Data: effective hole mass, elastic constant C33 and elastic constant C11 of 8 crystals that contain indium, each value calculated in Quantum ESPRESSO 7.5 with PBEsol.

```
crystal,structure,hole mass (mₑ),C33 (GPa),C11 (GPa)
Sc2Al3InN6,P-3m1,0.648,497.38,454.6
InBN2,P-4m2,0.302,429.64,399.9
ScInN2,P4/nmm,0.482,316.94,375.7
ScIn2N3,P-3m1,0.402,356.05,366.9
InAlN2,P-4m2,0.334,223.35,303.2
Ga2InAsP2,I-4m2,0.124,110.11,135.6
Al2InAsP2,I-4m2,0.237,109.00,134.9
InAlSb2,P3m1,0.080,98.09,83.2
```

Crystals with a larger effective hole mass mostly have a higher elastic constant C11 as well. An exception: ScIn2N3, with a larger effective hole mass than InBN2 (0.402 mₑ against 0.302 mₑ), has an elastic constant C11 of 366.9 GPa, which is lower than the 399.9 GPa of InBN2.